Each row of the table below is one of 12 crystals that contain cadmium. The columns give the mean nearest-neighbour distance and Poisson's ratio, which we calculated with LDA in CP2K.

```
crystal              structure  mean nearest-neighbour distance (Å)  Poisson's ratio
CdCoSb2S2                   Pm                                2.396             0.33
GaCd2AgSe2S2              Fmm2                                2.399             0.37
Cd2SiGeAs4                 I-4                                2.426             0.29
ZnCd2HgSe4                  Cm                                2.521             0.36
Cd2SeS                  Pmn2_1                                2.537             0.37
CdHgTeS                   Pmm2                                2.607             0.38
Cd4Te2SeS                   Pm                                2.611             0.37
MgZn2Cd3Te6               P31m                                2.687             0.34
ZnCd2Te3                  P3m1                                2.701             0.34
Cd2SeS                  P4/mmm                                2.745             0.30
CdTe                  wurtzite                                2.793             0.35
RbCdBr3       cubic perovskite                                2.925             0.31
```

Looking down the Poisson's ratio column, we found the largest value for CdHgTeS (0.38) and the smallest for Cd2SiGeAs4 (0.29). We looked for a trend between the mean nearest-neighbour distance and the Poisson's ratio and did not find one in this table.